Elastic constant C12 and elastic constant C13 of crystals of two elements

Below are 15 crystals of two elements with their elastic constant C12 and elastic constant C13, calculated with PET-OMAD-S using UPET.

```
crystal  structure  C12 (GPa)  C13 (GPa)
W2Ge3       I4/mmm        151        130
NbTe4       P4/mcc          1         14
CuMo        P4/mmm        172        153
Li2Cu          R3m         43         12
TaNi2       I4/mmm        231        132
Al2O3         R-3c        147        120
CaGe2    CdI2 type         39         35
CaHg5       P6/mmm         37         29
BaZn          R-3m         13         11
NbAl5       P6_322         47         61
IrRu2    CdI2 type        183        156
CuS       wurtzite         76         76
TaNb        P4/nmm        143        144
Ti5S4         I4/m         85         51
W4Mo3       I4/mmm        202        202
```

The highest elastic constant C13 belongs to W4Mo3 (202 GPa), the lowest elastic constant C13 to BaZn (11 GPa). The elastic constant C13 mostly goes up with the elastic constant C12. W2Ge3 and TaNb go against this. W2Ge3 has the higher elastic constant C12 (151 GPa against 143 GPa), yet its elastic constant C13 is lower (130 GPa against 144 GPa).